For 11 crystals that contain palladium, I calculated the net spin moment per atom, degree of spin polarisation near the Fermi level and density of states near the Fermi level with WC in SIESTA. The results are in the table below. Before these calculations, the structures were relaxed with PBE. The mean atomic mass is simply derived from the formula and is not a calculated result.

```
crystal   structure  net moment per atom (μB)  mean atomic mass (u)  degree of spin polarisation (%)  DOS within 0.2 eV of the Fermi level (states/eV per atom)
FePd           R-3m                       1.6                 81.13                            70.47                                                       0.94
NiPd           R-3m                       0.5                 82.56                            79.54                                                       1.67
Ni3Pd    Cu3Au type                       0.6                 70.62                            79.83                                                       1.71
Ni3Pd         P-6m2                       0.6                 70.62                            82.23                                                       2.10
NiPd5         P-3m1                       0.4                 98.47                            44.77                                                       1.74
Ni2Pd          Immm                       0.6                 74.60                            82.61                                                       1.71
MnPd           R-3m                       2.1                 80.68                            55.86                                                       0.72
FePd3    Cu3Au type                       1.1                 93.78                            45.67                                                       0.82
Fe3Pd          Cmmm                       2.1                 68.49                            57.09                                                       0.79
CoPd           R-3m                       1.1                 82.68                            76.01                                                       1.17
Co3Pd         P-6m2                       1.4                 70.80                            70.40                                                       1.03
```

The density of states near the Fermi level and the net spin moment per atom tend to move in opposite directions: crystals with a higher density of states near the Fermi level mostly show a smaller net spin moment per atom. For Ni3Pd (P-6m2) and NiPd the tendency is reversed. The density of states near the Fermi level is 2.10 states/eV per atom for Ni3Pd (P-6m2) and 1.67 states/eV per atom for NiPd, while the net spin moment per atom is 0.6 μB and 0.5 μB, so that the net spin moment per atom of Ni3Pd (P-6m2) is larger despite its higher density of states near the Fermi level. Taking separately the 5 crystals that contain nickel, I find a mean net spin moment per atom of 0.5 μB, compared with 1.6 μB for the other crystals.